## Maximum atomic spin moment and substitution energy of point defects in crystals that contain aluminium

10 point defects in crystals that contain aluminium. Columns: maximum atomic spin moment and substitution energy. Values calculated with PBE, run in ABINIT 10.8.3.

\begin{tabular}{lrrrr}
\hline
crystal & crystal structure & defect & max. spin moment of an atom (μB) & substitution energy (eV) \\
\hline
Al2SiO5 & Pnnm & Zn-doped, cell of 32 atoms & 0.174 & 6.07 \\
AlGa3O6 & Cm & N-doped, cell of 30 atoms & 0.709 & 4.21 \\
AlGaO3 & R32 & Pb-doped, cell of 40 atoms & 0.214 & 7.56 \\
Al2O3 & R-3c & Sn-doped, cell of 40 atoms & 0.209 & 7.04 \\
AlGa2N3 & P3m1 & Hg-doped, cell of 24 atoms & 0.261 & 4.88 \\
Sc2AlInN4 & C2/m & Pb-doped, cell of 32 atoms & 0.119 & 7.38 \\
AlGaAg2O4 & P-3m1 & Zn-doped, cell of 32 atoms & 0.069 & 5.16 \\
AlBN2 & P3m1 & Pb-doped, cell of 36 atoms & 0.307 & 8.81 \\
Al5GaN6 & P31m & Pb-doped, cell of 36 atoms & 0.194 & 6.65 \\
AlCuSi2N4 & I-4 & Zn-doped, cell of 32 atoms & 0.158 & 2.91 \\
\hline
\end{tabular}

The table gives no clear link between substitution energy and maximum atomic spin moment. Of all entries, N-doped AlGa3O6 has the largest maximum atomic spin moment and Zn-doped AlGaAg2O4 the smallest (0.709 μB and 0.069 μB). Reference for the defect energies is the pure elements, with which atoms are exchanged. All defects are neutral.